# Crystals that contain germanium: density of states near the Fermi level and volume per atom from calculation

For 18 crystals that contain germanium, the density of states near the Fermi level and volume per atom were computed with r2SCAN in VASP, and the results appear in the table. The column of mean atomic masses derived from the formulas, not from the calculations.

| crystal | structure | DOS within 0.2 eV of the Fermi level (states/eV per atom) | volume per atom (Å³) | mean atomic mass (u) |
|---|---|---|---|---|
| WMoGe2 | P2_1 | 0.62 | 15.4 | 106.26 |
| AuRuGe2 | Pmn2_1 | 0.27 | 16.4 | 110.82 |
| TaMoSi3Ge | Amm2 | 0.25 | 14.4 | 72.30 |
| TiNbSiGe | Cmm2 | 0.43 | 15.8 | 60.37 |
| Pd5RuGe3 | Amm2 | 0.49 | 15.1 | 94.56 |
| NiRu3Si3Ge | Pm | 0.39 | 13.4 | 64.85 |
| Cu2GeO4 | I-42m | 0.39 | 11.6 | 37.67 |
| SrAlGe | P-6m2 | 0.39 | 25.4 | 62.41 |
| HfPdGe | P4/nmm | 0.68 | 18.1 | 119.18 |
| HfTaGeO6 | Imm2 | 0.09 | 10.2 | 58.67 |
| Cu2Ge | P4/nmm | 0.33 | 13.6 | 66.57 |
| Fe3Ge | P6_3/mmc | 0.54 | 12.3 | 60.04 |
| GeS | NiAs type | 0.12 | 20.2 | 52.34 |
| ZnAl2GeO6 | P4/mmm | 0.16 | 10.3 | 28.80 |
| PdPt3Ge4 | Pm | 0.25 | 16.4 | 122.77 |
| MgGeSb2 | P3m1 | 0.36 | 32.0 | 85.11 |
| GeSn3Pb4 | P-43m | 0.17 | 36.9 | 157.19 |
| PtIrGe2 | Pmn2_1 | 0.14 | 15.9 | 133.14 |

The densities of states near the Fermi level did not follow the mean atomic masses in any evident way.